### Density of states near the Fermi level, substitution energy and change in volume per atom across a set of scandium-doped crystals

I ran HSE06 calculations in the unnamed plane-wave code for 9 scandium-doped crystals, and the table gives the resulting density of states near the Fermi level, substitution energy and change in volume per atom.

\begin{tabular}{lrrrrr}
\hline
crystal & crystal structure & defect & DOS within 0.4 eV of the Fermi level (states/eV per atom) & substitution energy (eV) & change in volume (\%) \\
\hline
NiSi2 & fluorite & Sc-doped, cell of 24 atoms & 0.2 & 2.6 & 5.580 \\
YB4 & P4/mbm & Sc-doped, cell of 40 atoms & 0.1 & 0.7 & -0.873 \\
NbN & WC type & Sc-doped, cell of 36 atoms & 0.2 & 0.5 & 0.187 \\
HfSi2 & Cmcm & Sc-doped, cell of 30 atoms & 0.2 & -0.2 & 0.223 \\
Zr6In2Co & P-62m & Sc-doped, cell of 27 atoms & 0.8 & -0.3 & 0.343 \\
Ti3In3Ir2 & P-62m & Sc-doped, cell of 24 atoms & 0.3 & -0.4 & 1.308 \\
TaC & rock salt & Sc-doped, cell of 54 atoms & 0.2 & -1.1 & 0.225 \\
CaCuO2 & P4/mmm & Sc-doped, cell of 32 atoms & 0.1 & -1.7 & -1.189 \\
Au & fcc & Sc-doped, cell of 27 atoms & 0.3 & -2.3 & 0.465 \\
\hline
\end{tabular}

- The change in volume per atom ranged from −1.189 % for Sc-doped CaCuO2 up to 5.580 % for Sc-doped NiSi2.
- There was a general tendency for a larger change in volume per atom to go with a higher density of states near the Fermi level.
- One exception was Sc-doped NiSi2: its change in volume per atom was larger than that of Sc-doped Zr6In2Co (5.580 % against 0.343 %), yet its density of states near the Fermi level was lower (0.2 states/eV per atom against 0.8 states/eV per atom).